The values of volume per atom and formation energy shown here for 11 crystals of space group C2/m were obtained from calculations with PBE+U, run in VASP.

```
crystal	volume per atom (Å³)	formation energy (eV/atom)
Li3Ni4SbO8	9.56	-1.721
Li3Co3TeO8	10.53	-1.723
V3Fe4AgO12	10.74	-1.740
Na3V3CrO8	11.48	-2.345
Mn2Ag3PdO6	13.41	-1.163
MnRuO4	14.36	-1.550
NaVSe2O8	14.45	-1.616
K2Nb4Mn2O13	15.07	-2.793
CoPbAsO5	15.25	-1.441
K3V2CoO8	15.33	-2.163
GdIn6Au6	21.66	-0.255
```

In this table, volume per atom and formation energy show no clear relation to each other. In formation energy, the table spans from K2Nb4Mn2O13, at -2.793 eV/atom, up to GdIn6Au6, at -0.255 eV/atom. With volumes per atom of 15.07 Å³ and 15.25 Å³, K2Nb4Mn2O13 and CoPbAsO5 are almost alike in this respect, but the formation energy is -2.793 eV/atom for K2Nb4Mn2O13 and -1.441 eV/atom for CoPbAsO5.